### Debye temperature, longitudinal speed of sound, Poisson's ratio and shear modulus in a set of crystals of space group P31m

Here we look at 10 crystals of space group P31m. Their Debye temperature, longitudinal speed of sound, Poisson's ratio and shear modulus were calculated with PBEsol, using VASP, and are given in the table.

<table>
<tr><th>crystal</th><th>elastic Debye temperature (K)</th><th>longitudinal speed of sound (km/s)</th><th>Poisson's ratio</th><th>shear modulus (GPa)</th></tr>
<tr><td>Cd6Te5S</td><td>164.3</td><td>3.309</td><td>0.3560</td><td>14</td></tr>
<tr><td>Cd5HgSe6</td><td>171.4</td><td>3.444</td><td>0.3714</td><td>15</td></tr>
<tr><td>Mg3ZnCd2Te6</td><td>173.9</td><td>3.470</td><td>0.3514</td><td>13</td></tr>
<tr><td>MgZn2Cd3O6</td><td>287.9</td><td>5.066</td><td>0.4020</td><td>25</td></tr>
<tr><td>Zn3Be3Te2Se3S</td><td>316.9</td><td>4.729</td><td>0.2763</td><td>34</td></tr>
<tr><td>Ga6As5N</td><td>351.0</td><td>5.067</td><td>0.2576</td><td>46</td></tr>
<tr><td>Sc2AlIn3N6</td><td>442.6</td><td>6.447</td><td>0.3363</td><td>55</td></tr>
<tr><td>Ga3B3As5N</td><td>487.8</td><td>6.199</td><td>0.2175</td><td>76</td></tr>
<tr><td>GeSn5C6</td><td>506.4</td><td>6.359</td><td>0.2211</td><td>98</td></tr>
<tr><td>Al5BN6</td><td>990.7</td><td>11.008</td><td>0.2480</td><td>134</td></tr>
</table>

- Most of the time, the crystals whose longitudinal speed of sound is higher are also the ones whose Debye temperature is higher.
- One case that goes against this is MgZn2Cd3O6 compared with Zn3Be3Te2Se3S. With a longitudinal speed of sound of 5.066 km/s against 4.729 km/s, MgZn2Cd3O6 has the higher longitudinal speed of sound, but its Debye temperature of 287.9 K is lower than the 316.9 K of Zn3Be3Te2Se3S.
- On average, the longitudinal speed of sound is 3.822 km/s for the 4 crystals that contain cadmium and 6.635 km/s for the rest.